Density of states near the Fermi level and formation energy computed for a set of crystals that contain silicon

Calculations with PBEsol in Quantum ESPRESSO gave the density of states near the Fermi level and formation energy of the 12 crystals that contain silicon listed here. The mean atomic mass was not a result of the calculations. It followed directly from the formula.

| crystal | DOS within 0.2 eV of the Fermi level (states/eV per atom) | formation energy (eV/atom) | mean atomic mass (u) |
|---|---|---|---|
| PdPtSi (Amm2) | 0.213 | -0.715 | 110 |
| HfTiSi4 (F222) | 0.339 | -0.614 | 56 |
| ZrHfTi2Si4 (Pmmm) | 0.537 | -0.574 | 60 |
| Ni3Pt3Si2Ge (Pm) | 0.244 | -0.559 | 99 |
| TiNbSi2Ge2 (F222) | 0.276 | -0.558 | 57 |
| Co2NiSi6 (I4/mmm) | 0.241 | -0.553 | 38 |
| HfVNiSi2 (I-4m2) | 0.948 | -0.541 | 69 |
| CoIr5Si2Ge (Pm) | 0.778 | -0.290 | 128 |
| Si2Ge3Sn (P3m1) | 0.023 | 0.073 | 65 |
| ZrSi3Ge2C2 (R3m) | 0.388 | 0.086 | 43 |
| CuSi (CsCl type) | 0.395 | 0.258 | 46 |
| Si4Pb (R3m) | 0.148 | 0.278 | 64 |

The formation energy showed no clear dependence on mean atomic mass across the table. The calculated formation energy was highest for Si4Pb (0.278 eV/atom) and lowest for PdPtSi (-0.715 eV/atom). The 3 crystals that contain titanium had a mean formation energy of -0.582 eV/atom, the others one of -0.218 eV/atom.